### Crystals that contain cadmium: density and elastic constant C44

Calculations with PBEsol+D3 in SIESTA 5.4.2 give the density and elastic constant C44 of the 10 crystals that contain cadmium listed here.

```
crystal     structure  density (g/cm³)  C44 (GPa)
CdZnS2           P3m1              4.6         20
MgCdSe2           R3m              4.5         12
ZnCd3SeS3         R3m              5.2         16
ZnCdSe2          P3m1              5.6         14
ZnCdSe2           R3m              5.6         13
Li2CdSnS4       I-42m              3.6         21
MgCd3Se2S2       P3m1              4.8         10
CdZnS2            R3m              4.7         21
ZnCdTe2          P3m1              5.8         14
Cd4TeSe3        P-43m              5.8         21
```

In this table, the elastic constant C44 and the density show no clear relation to each other. Grouping the table shows a mean elastic constant C44 of 14 GPa among the 6 crystals that contain selenium and of 19 GPa among the remainder.